Calculated density, formation energy and mean nearest-neighbour distance for crystals of space group Imm2 that contain antimony

Below are 16 crystals of space group Imm2 that contain antimony. We calculated their density, formation energy and mean nearest-neighbour distance with PET-MAD-S 1.6+D3(BJ), using UPET.

| crystal | density (g/cm³) | formation energy (eV/atom) | mean nearest-neighbour distance (Å) |
|---|---|---|---|
| Al5SbAs3P | 3.7 | -0.52 | 2.455 |
| Al3SbAsP | 3.6 | -0.46 | 2.460 |
| Al3SbAs2 | 4.0 | -0.45 | 2.485 |
| Ga3SbAsP | 5.2 | -0.35 | 2.449 |
| Al2Ga3Sb3As2 | 5.0 | -0.30 | 2.517 |
| AlGa2Sb2As | 5.1 | -0.29 | 2.559 |
| In3SbAsP | 5.4 | -0.28 | 2.633 |
| Ga3Sb2As | 5.6 | -0.28 | 2.516 |
| In3Sb2As | 5.7 | -0.25 | 2.696 |
| AlGaIn6Sb6P2 | 5.4 | -0.22 | 2.602 |
| Al4GaSb5 | 4.5 | -0.22 | 2.658 |
| AlIn4Sb5 | 5.5 | -0.21 | 2.750 |
| Al2GaIn2Sb5 | 5.2 | -0.20 | 2.678 |
| Ga2InSb3 | 5.7 | -0.20 | 2.667 |
| AlGaInSb3 | 5.2 | -0.20 | 2.684 |
| Al4BSb5 | 4.6 | -0.04 | 2.513 |

As a rule, a higher formation energy comes with a larger mean nearest-neighbour distance. There may be exceptions. Take Al4BSb5 and In3Sb2As. The formation energy of Al4BSb5 is higher (-0.04 eV/atom vs. -0.25 eV/atom), but its mean nearest-neighbour distance is smaller (2.513 Å vs. 2.696 Å). This goes against the trend.